# Results for point defects in crystals that contain oxygen: maximum gap near the Fermi level and maximum atomic spin moment

We have now completed r2SCAN+rVV10 calculations in the unnamed code for 10 point defects in crystals that contain oxygen, and the table below gives the resulting maximum gap near the Fermi level and maximum atomic spin moment for each of them.

```
crystal	crystal structure	defect	max. gap near the Fermi level (eV)	max. spin moment of an atom (μB)
Na2HfZnO4	C2/m	25% La	3.4	0.1
La2MgGeO6	R-3	Bi-doped, cell of 70 atoms	2.3	0.2
ZrHfO4	I4_1/a	Hf vacancy, cell of 23 atoms	3.3	0.7
LiTaO3	R3c	Pb-doped, cell of 40 atoms	3.1	0.1
LaNbO4	I4_1/a	Re-doped, cell of 48 atoms	2.5	0.9
TiNiO3	R-3	25% Fe	1.5	3.5
Ti3Pb2O8	C2/m	Sb-doped, cell of 26 atoms	1.7	0.3
Cu2SO4	Fddd	S-on-Cu antisite, cell of 28 atoms	1.3	0.4
La2AlFeO6	R-3	Fe-on-La antisite, cell of 40 atoms	1.1	4.0
LiO	P6_3/mmc	middle pair of Co dopants, cell of 72 atoms	1.1	2.6
```

Looking across the table, the maximum gap near the Fermi level and the maximum atomic spin moment mostly move in opposite directions, so that a larger maximum gap near the Fermi level usually comes with a smaller maximum atomic spin moment. Against this trend, the Hf vacancy in ZrHfO4 combines a larger maximum gap near the Fermi level than Bi-doped La2MgGeO6 (3.3 eV versus 2.3 eV) with a maximum atomic spin moment that is larger (0.7 μB versus 0.2 μB).